Computed density and mean nearest-neighbour distance for a set of crystals of space group I4/mmm that contain antimony

Here we compare 6 crystals of space group I4/mmm that contain antimony in terms of their density and mean nearest-neighbour distance. The values were computed with LDA, using SIESTA. The mean atomic mass column needs no calculation, since it is fixed by the formula of each crystal.

```
crystal         mean atomic mass (u)  density (g/cm³)  mean nearest-neighbour distance (Å)
Ba4Sb2O                          116              5.6                                2.952
BaMnSb2                          109              6.5                                2.971
MgSb2                             89              6.1                                3.106
K5Ba2Sb3                          84              3.4                                3.513
Ni8Cu2Ag2SnSb3                    81             10.1                                2.549
Ni8Cu2Ag2Sn3Sb                    81             10.1                                2.542
```

In this set, no crystal exceeds K5Ba2Sb3 in mean nearest-neighbour distance (3.513 Å), and none falls below Ni8Cu2Ag2Sn3Sb (2.542 Å). There is a general tendency for the mean nearest-neighbour distance to be smaller where the density is higher. The tendency breaks down for BaMnSb2 and Ba4Sb2O: BaMnSb2 has the higher density of the two (6.5 g/cm³ against 5.6 g/cm³), yet its mean nearest-neighbour distance (2.971 Å) is larger than that of Ba4Sb2O (2.952 Å).